Calculated ionisation energy and minimum direct gap of single layers

The ionisation energy and minimum direct gap of 9 single layers were calculated with MS2 in GPAW and are tabulated below.

| crystal | ionisation energy (eV) | minimum direct gap (eV) |
|---|---|---|
| PtSe2 | 5.817 | 1.790 |
| PtTe2 | 4.792 | 1.232 |
| MoS2 | 6.125 | 1.706 |
| WS2 | 5.859 | 1.934 |
| MgI2 | 6.734 | 4.665 |
| WMoTe4 | 4.928 | 1.204 |
| GaInS2 | 6.566 | 2.524 |
| PtS2 | 6.588 | 2.235 |
| AlN | 5.421 | 4.007 |

Crystals with a larger minimum direct gap generally have a higher ionisation energy. The tendency does not hold for AlN and MoS2: the minimum direct gap of AlN is larger (4.007 eV against 1.706 eV), while its ionisation energy is lower (5.421 eV against 6.125 eV). WMoTe4 has the smallest minimum direct gap (1.204 eV), and MgI2 the largest (4.665 eV).